Computed values of volume per atom and density of states near the Fermi level for crystals that contain silicon

Calculations with vdW-DF in SIESTA 5.4.2 gave the volume per atom and density of states near the Fermi level of 8 crystals that contain silicon, which are collected in this table. Unlike the other columns, the mean atomic mass followed directly from the chemical formula.

| crystal | structure | volume per atom (Å³) | DOS within 0.2 eV of the Fermi level (states/eV per atom) | mean atomic mass (u) |
|---|---|---|---|---|
| NbSi2C3 | P3m1 | 12.2 | 0.51 | 30.85 |
| NbSi2 | Cmcm | 15.9 | 0.44 | 49.69 |
| Co2Ni2Si3Ge | Pm | 13.1 | 0.43 | 49.02 |
| HfSi2 | Cmcm | 17.2 | 0.30 | 78.22 |
| ZrSi2 | Cmcm | 17.7 | 0.29 | 49.13 |
| WSi2C3 | P3m1 | 11.7 | 0.27 | 46.01 |
| MoSi2C3 | P3m1 | 11.7 | 0.26 | 31.36 |
| CaSi2 | R-3m | 23.3 | 0.23 | 32.08 |

- The density of states near the Fermi level ranged from 0.23 states/eV per atom for CaSi2 to 0.51 states/eV per atom for NbSi2C3.
- The densities of states near the Fermi level did not follow the mean atomic masses in any clear way.
- Although NbSi2C3 and MoSi2C3 were almost equal in mean atomic mass (30.85 u and 31.36 u), their density of states near the Fermi level was not: 0.51 states/eV per atom for NbSi2C3 and 0.26 states/eV per atom for MoSi2C3.